Calculations with r2SCAN in the unnamed plane-wave code were carried out for 12 crystals of three elements, and the resulting maximum zone-centre phonon frequency without LO shift, electronic permittivity, birefringence and mean nearest-neighbour distance are tabulated below.

```
crystal,structure,"max. phonon at Γ, no LO shift (cm⁻¹)",electronic relative permittivity,"birefringence, extraordinary less ordinary index",mean nearest-neighbour distance (Å)
NbBO4,I4_1/amd,986.0,5.465,-0.013,1.564
K3NbO8,I-42m,911.6,2.664,0.005,1.831
Sr3V2O8,R-3m,900.2,3.590,0.012,1.883
NbGaF6,R-3,667.1,2.154,0.003,1.995
LuGaO3,R-3c,730.5,4.251,-0.069,2.000
LaAgO2,P6_3/mmc,621.6,4.474,-0.057,2.138
Cs2ZrF6,Fm-3m,574.7,2.071,0.000,2.293
Zn3CdS4,P-43m,323.7,5.468,0.000,2.369
ThK2F6,P-62m,445.8,2.259,0.036,2.406
CsCdF3,cubic perovskite,375.1,2.512,0.000,2.424
AlGaSe5,I-4,383.5,8.645,-0.647,2.458
PbClF,P4/nmm,293.2,4.288,-0.127,2.719
```

If the crystals are compared pairwise, the one with the higher maximum zone-centre phonon frequency without LO shift mostly has the smaller mean nearest-neighbour distance. An exception to this is found in AlGaSe5 and Zn3CdS4. The maximum zone-centre phonon frequency without LO shift of AlGaSe5 is higher (383.5 cm⁻¹ against 323.7 cm⁻¹), yet its mean nearest-neighbour distance is larger, at 2.458 Å compared with 2.369 Å.

If the crystals that contain oxygen are taken separately, 5 in number, their mean maximum zone-centre phonon frequency without LO shift is found to be 830.0 cm⁻¹, compared with 437.6 cm⁻¹ for the remainder. At one end of the range lies NbBO4, whose maximum zone-centre phonon frequency without LO shift of 986.0 cm⁻¹ is the highest in the table. At the other end lies PbClF, with 293.2 cm⁻¹.